### Crystals that contain silicon and their minimum direct gap and mean nearest-neighbour distance

Listed here are 6 crystals that contain silicon with their minimum direct gap and mean nearest-neighbour distance. All values were calculated with vdW-DF3-opt1 in Quantum ESPRESSO.

\begin{tabular}{lrrr}
\hline
crystal & structure & minimum direct gap (eV) & mean nearest-neighbour distance (Å) \\
\hline
SiO2 & rutile & 5.4 & 1.771 \\
SiO2 & Pa-3 & 4.3 & 1.826 \\
Ca2SiO4 & I4/mmm & 5.1 & 1.938 \\
Be2SiSnP4 & I-4 & 1.2 & 2.222 \\
CdCuAgSiSe4 & I-4 & 0.2 & 2.405 \\
LiCdAgSiSe4 & I-4 & 1.2 & 2.408 \\
\hline
\end{tabular}

For minimum direct gap, the extremes are SiO2 (rutile) with 5.4 eV and CdCuAgSiSe4 with 0.2 eV. There is a tendency for the mean nearest-neighbour distance to be smaller where the minimum direct gap is larger. This does not hold for Ca2SiO4 and SiO2 (Pa-3). The minimum direct gap of Ca2SiO4 is larger (5.1 eV against 4.3 eV), while its mean nearest-neighbour distance is larger (1.938 Å against 1.826 Å). Split by whether they contain oxygen, the crystals give mean values of minimum direct gap of 4.9 eV for the 3 that do and 0.9 eV for those that do not.